## Calculated effective electron mass, effective hole mass and mean nearest-neighbour distance for crystals that contain zirconium

This table gives calculated values of the effective electron mass, effective hole mass and mean nearest-neighbour distance for 10 crystals that contain zirconium. All calculations were carried out with PBE in VASP.

| crystal | electron mass (mₑ) | hole mass (mₑ) | mean nearest-neighbour distance (Å) |
|---|---|---|---|
| ZrGeSn2O8 (I-4) | 0.3 | 3.11 | 1.9510 |
| ZrGe3O8 (C222) | 0.4 | 2.83 | 1.9314 |
| ZrSiGeN4 (Pm) | 0.4 | 1.58 | 1.8240 |
| K2ZrZnO4 (F-43m) | 0.5 | 3.25 | 2.3807 |
| ZrHfS4 (Pc) | 0.7 | 0.48 | 2.5326 |
| ZrHf3O8 (Cmmm) | 0.9 | 2.06 | 2.1966 |
| Ca2Zr2SO5 (Pmn2_1) | 0.9 | 1.36 | 2.1914 |
| ZrAl2PbO6 (I-42m) | 1.0 | 0.80 | 2.0128 |
| KZr2BiO6 (C2/m) | 1.3 | 0.72 | 2.1115 |
| Zr5SiN8 (I-4) | 1.9 | 1.13 | 1.9376 |

ZrHfS4 has the largest mean nearest-neighbour distance in the table, at 2.5326 Å, whereas the smallest mean nearest-neighbour distance belongs to ZrSiGeN4, at 1.8240 Å. The mean nearest-neighbour distance and the effective electron mass do not appear to be related in any clear way for these crystals. With a mean nearest-neighbour distance of 1.9510 Å, ZrGeSn2O8 is very close to Zr5SiN8 (1.9376 Å), but the effective electron mass differs markedly between the two (0.3 mₑ against 1.9 mₑ).